Listed below are the calculated band gap and mean nearest-neighbour distance of 9 films with (11-20) faces that contain lead. All values come from PBE calculations carried out in CP2K.

<table>
<tr><th>crystal</th><th>crystal structure</th><th>film</th><th>band gap (eV)</th><th>mean nearest-neighbour distance (Å)</th></tr>
<tr><td>InTl3Pb2(11-20)</td><td>–</td><td>10 Å, In at the surface</td><td>0.00</td><td>3.37</td></tr>
<tr><td>SnPbTe2(11-20)</td><td>R-3m</td><td>6.9 Å</td><td>0.00</td><td>3.16</td></tr>
<tr><td>Tl3SnPb2(11-20)</td><td>–</td><td>10 Å, Sn at the surface</td><td>0.00</td><td>3.33</td></tr>
<tr><td>Y3Ga4Pb2(11-20)</td><td>–</td><td>13 Å, Pb at the surface</td><td>0.00</td><td>2.77</td></tr>
<tr><td>TlPb(11-20)</td><td>–</td><td>10 Å, Pb at the surface</td><td>0.00</td><td>3.37</td></tr>
<tr><td>SiGe2Pb(11-20)</td><td>P3m1</td><td>4.2 Å</td><td>0.39</td><td>2.47</td></tr>
<tr><td>Pb2PF(11-20)</td><td>R-3m</td><td>4.2 Å</td><td>1.14</td><td>2.48</td></tr>
<tr><td>SnPbSe2(11-20)</td><td>R-3m</td><td>4.3 Å</td><td>1.30</td><td>2.81</td></tr>
<tr><td>SnPbSeS(11-20)</td><td>R3m</td><td>4.3 Å</td><td>1.41</td><td>2.72</td></tr>
</table>

In most cases, the crystals with a larger band gap are those with a smaller mean nearest-neighbour distance. The tendency does not hold for every pair. For SnPbSe2(11-20), the band gap is larger than for SiGe2Pb(11-20) (1.30 eV and 0.39 eV), but the mean nearest-neighbour distance is larger (2.81 Å and 2.47 Å).